## Computed band gaps of crystals of space group P4/nmm

We calculated band gaps for 9 crystals of space group P4/nmm. The runs used r2SCAN in GPAW. Results are in the table. All geometries come from a prior relaxation with rev-vdW-DF2. The mean atomic mass is not a calculated result. It follows from the formula.

```
crystal   mean atomic mass (u)  band gap (eV)
CuO                       39.8           0.00
Cu3Se2S                   63.4           0.00
CdSnTeSe                 109.4           0.00
Cd2SeS                    84.0           0.16
GeSnS2                    63.9           0.31
SnO                       67.4           0.26
BaSnF4                    55.3           3.88
GeSnTe2                  111.6           0.00
Pb2SeS                   131.4           0.57
```

The band gap does not follow the mean atomic mass in any clear way in this set.